The table lists the mean nearest-neighbour distance, density and lattice parameter c of 8 crystals of space group I-42d that contain sulfur, calculated with SevenNet-0 in SevenNet.

<table>
<tr><th>crystal</th><th>mean nearest-neighbour distance (Å)</th><th>density (g/cm³)</th><th>c (Å)</th></tr>
<tr><td>AgGaS2</td><td>2.3803</td><td>4.5</td><td>10.6322</td></tr>
<tr><td>CaLa2S4</td><td>2.8870</td><td>4.5</td><td>8.7499</td></tr>
<tr><td>MnCdS2</td><td>2.4654</td><td>4.0</td><td>11.5754</td></tr>
<tr><td>AlAgS2</td><td>2.3569</td><td>3.8</td><td>10.4315</td></tr>
<tr><td>SnS2</td><td>2.4307</td><td>3.3</td><td>9.9006</td></tr>
<tr><td>GeS2</td><td>2.2512</td><td>3.0</td><td>9.0476</td></tr>
<tr><td>LiGaS2</td><td>2.3403</td><td>2.9</td><td>10.4903</td></tr>
<tr><td>SiS2</td><td>2.1515</td><td>2.2</td><td>8.7214</td></tr>
</table>

Of all the entries, CaLa2S4 has the largest mean nearest-neighbour distance, at 2.8870 Å. The smallest is that of SiS2, at 2.1515 Å. There is a general tendency for the density to increase with the mean nearest-neighbour distance.

Compare MnCdS2 with AgGaS2: the mean nearest-neighbour distance is 2.4654 Å and 2.3803 Å respectively, so MnCdS2 has the larger mean nearest-neighbour distance, yet its density is lower (4.0 g/cm³ against 4.5 g/cm³). The mean nearest-neighbour distance increases steadily down the group in SiS2 2.1515 Å, GeS2 2.2512 Å, SnS2 2.4307 Å.